**Computed density and mean nearest-neighbour distance across crystals that contain tellurium**

For 13 crystals that contain tellurium, we calculated density and mean nearest-neighbour distance with B1WC, using VASP 6.6.1. The results are given in the following table. The mean atomic mass listed in the table is not a calculated result. It follows directly from the chemical formula.

```
crystal             mean atomic mass (u)  density (g/cm³)  mean nearest-neighbour distance (Å)
GeSnTe2 (Pm)                       111.6            6.388                                2.879
GeTe (R3m)                         100.1            6.368                                2.813
HgTe (zinc blende)                 164.1            7.988                                2.809
CdTe (zinc blende)                 120.0            5.861                                2.806
HgCdTe2 (P3m1)                     142.1            6.935                                2.804
CdTe (wurtzite)                    120.0            5.874                                2.803
MgHgTe2 (P3m1)                     120.0            5.935                                2.788
MnCdTe2 (P-4m2)                    105.6            5.391                                2.746
HgZnTe2 (P3m1)                     130.3            7.014                                2.676
Sn2TeS3 (R-3m)                      76.9            5.051                                2.621
ZnHg3TeSe2S (Amm2)                 123.1            7.464                                2.557
ZnCd3TeSe2S (Amm2)                  90.0            5.543                                2.548
AlCuTe2 (Pmn2_1)                    86.4            5.341                                2.546
```

The density and the mean atomic mass tend to rise together: a higher density usually comes with a higher mean atomic mass. An exception is found in GeTe and CdTe (zinc blende). The density is 6.368 g/cm³ for GeTe and 5.861 g/cm³ for CdTe (zinc blende), so GeTe has the higher density, while its mean atomic mass, 100.1 u, is lower than that of CdTe (zinc blende), 120.0 u. CdTe (zinc blende) is less dense than GeTe even though its atoms are heavier. The reason is that they take up more room, with a volume per atom of 34.00 Å³ against 26.11 Å³, and density is the mean atomic mass divided by the volume per atom. A further exception appears for GeSnTe2 and CdTe (wurtzite). Here GeSnTe2 has a higher density, 6.388 g/cm³ compared with 5.874 g/cm³, but a mean atomic mass that is lower, 111.6 u compared with 120.0 u. CdTe (wurtzite) has the heavier atoms, yet it is less dense than GeSnTe2. The explanation is the volume per atom: 33.93 Å³ for CdTe (wurtzite) and 29.02 Å³ for GeSnTe2. Dividing mass by volume, the larger volume of CdTe (wurtzite) gives it the lower density.